# Distance to the site's neighbours and change in volume per atom for point defects in crystals that contain hafnium

Below are the distance to the site's neighbours and change in volume per atom of 16 point defects in crystals that contain hafnium, as calculated using SevenNet-l3i5 in SevenNet 0.13.0.

```
crystal	crystal structure	defect	mean distance to neighbours (Å)	change in volume (%)
ZrHf3O8	Pmm2	Ta-doped, cell of 24 atoms	1.9316	0.332
ZrHfTi2O8	Cmm2	12.5% V	1.9772	-0.167
Zr3Hf2O10	I4/mmm	5% N	2.1992	0.136
SrHfO3	Imma	8.33% F	2.2543	1.644
Ba2ZrHfO6	P4/mmm	F-doped, cell of 30 atoms	2.2666	0.662
HfTi3C2N2	P4/mmm	Sn-doped, cell of 32 atoms	2.2697	2.118
ZrHfN2	P4/mmm	O-doped, cell of 32 atoms	2.3048	0.045
HfNb5N6	P-6m2	5.56% O	2.3113	0.178
Hf2TaNbC4	C2/m	25% Y	2.4195	2.959
ZrHfCN	R3m	25% Pb	2.4668	3.809
Hf4S7O	P1	7.14% Cl	2.6730	0.576
HfTiPb2O6	P4mm	In-doped, cell of 30 atoms	2.6858	0.498
Hf3Nb2Al3	P6_3/mcm	25% Sc	2.8136	1.437
Hf2AgSb3	P-4m2	Nb-doped, cell of 24 atoms	2.9842	-1.069
HfSn2	P6_222	11.1% Ti	3.0997	-0.433
YZrHf2	Pmm2	6.25% W	3.2542	-0.953
```

YZrHf2 with 6.25% W shows the largest distance to the site's neighbours in the table, at 3.2542 Å, whilst Ta-doped ZrHf3O8 shows the smallest, at 1.9316 Å. The distance to the site's neighbours and the change in volume per atom do not appear to be related in any consistent way here.